### Films with (11-20) faces: calculated minimum direct gap and mean nearest-neighbour distance

Here we have 8 films with (11-20) faces, and for each of them the minimum direct gap and mean nearest-neighbour distance as calculated with PBE. The calculations were run in VASP.

```
crystal             crystal structure                    film  minimum direct gap (eV)  mean nearest-neighbour distance (Å)
LiAlO2(11-20)                    R-3m                   7.1 Å                     3.25                                 1.88
AlN(11-20)                          –  8 Å, Al at the surface                     2.69                                 1.85
ZnS(11-20)                        R3m                   5.8 Å                     2.59                                 2.29
MgZnSeS(11-20)                    R3m                   8.1 Å                     2.47                                 2.38
MgCd2Te3(11-20)                  P3m1                   7.0 Å                     1.73                                 2.80
GaInSbP(11-20)                   P3m1                   4.3 Å                     1.50                                 2.46
Ga2In3As3P2(11-20)                R3m                   6.3 Å                     0.79                                 2.49
Al5AsP4(11-20)                    R3m                   5.9 Å                     0.41                                 2.36
```

The minimum direct gap spans from 0.41 eV for Al5AsP4(11-20) up to 3.25 eV for LiAlO2(11-20). On the whole, crystals with a larger minimum direct gap have a smaller mean nearest-neighbour distance, though there are exceptions. One exception is MgCd2Te3(11-20) compared with Al5AsP4(11-20). Although the minimum direct gap of MgCd2Te3(11-20) is larger, at 1.73 eV against 0.41 eV, its mean nearest-neighbour distance of 2.80 Å is larger than the 2.36 Å of Al5AsP4(11-20). The 3 crystals that contain phosphorus have a mean minimum direct gap of 0.90 eV, the others one of 2.55 eV.